Here we turn to 14 films that contain manganese. Their net spin moment per atom and work function, as calculated with PW91 in SIESTA, are listed in the table that follows. Before these calculations were made, the crystal structures had been relaxed with a different method, PBEsol.

| crystal | crystal structure | film | net moment per atom (μB) | work function (eV) |
|---|---|---|---|---|
| MnPt3(111) | Cu3Au type | 11.2 Å | 1.129 | 5.19 |
| MnPdTe2(11-20) | P-3m1 | 8.3 Å | 0.879 | 4.64 |
| MnNi3(111) | Cu3Au type | 6.1 Å | 1.356 | 4.56 |
| Mn2CoNi(110) | P4/mmm | 6.1 Å | 2.103 | 4.42 |
| MnRh2Ge(110) | Heusler | 6.4 Å | 1.072 | 4.42 |
| MnRh(110) | CsCl type | 4.2 Å | 2.052 | 4.41 |
| MnFeNiPd(110) | P4mm | 5.7 Å | 2.003 | 4.29 |
| MnCoNi2B2(110) | Fmm2 | 7.2 Å | 0.626 | 4.25 |
| TiMnCo2(110) | – | 8 Å, Mn at the surface | 1.179 | 4.22 |
| Mn3Sn(0001) | P6_3/mmc | 8.5 Å | 1.717 | 4.22 |
| Mn3Co2O5(001) | – | 11 Å, Co at the surface | 1.847 | 3.77 |
| Mn3Fe2O5(001) | – | 11 Å, Fe at the surface | 2.117 | 3.32 |
| KMnCoAs2(100) | I-4m2 | 5.7 Å | 0.719 | 3.05 |
| Mg2Mn3O5(001) | – | 11 Å, Mg at the surface | 1.436 | 2.12 |

In the table, Mn3Fe2O5(001) has the largest net spin moment per atom and MnCoNi2B2(110) the smallest, with values of 2.117 μB and 0.626 μB respectively. Setting the net spin moment per atom beside the work function, we see no recognizable trend in the values of this table.